The following 10 indium-doped crystals were calculated with PBE in GPAW, and the table reports their substitution energy and density of states near the Fermi level.

| crystal | crystal structure | defect | substitution energy (eV) | DOS within 0.4 eV of the Fermi level (states/eV per atom) |
|---|---|---|---|---|
| Zr3Cu4Si2 | P-62m | In-doped, cell of 27 atoms | 1.95 | 0.435 |
| MgFeB4 | P6/mmm | In-doped, cell of 24 atoms | 2.52 | 0.424 |
| MoN | P6_3/mmc | In-doped, cell of 32 atoms | 3.12 | 0.410 |
| Au4SnBi | R3 | In-doped, cell of 24 atoms | -0.25 | 0.344 |
| ZnAl4Pd | I222 | In-doped, −1.2% biaxial strain in the (100) plane, cell of 24 atoms | 1.38 | 0.341 |
| ZnAl | R-3m | In-doped, cell of 32 atoms | 0.57 | 0.325 |
| Co3NiSi8 | Pm-3m | In-doped, cell of 24 atoms | 1.86 | 0.316 |
| SrNb2PbO6 | P4/mmm | In-doped, cell of 40 atoms | -0.87 | 0.282 |
| LiTlPd2 | I4/mmm | In-doped, cell of 32 atoms | -0.79 | 0.278 |
| SiGe3Sn2 | P3m1 | In-doped, cell of 24 atoms | 0.24 | 0.137 |

A higher substitution energy usually goes with a higher density of states near the Fermi level in this table. In-doped Co3NiSi8 and In-doped Au4SnBi run counter to this tendency. In-doped Co3NiSi8 has the higher substitution energy of the two, 1.86 eV against -0.25 eV, but a lower density of states near the Fermi level, 0.316 states/eV per atom against 0.344 states/eV per atom. The defects are neutral, and their energies refer to atoms exchanged with the pure elements.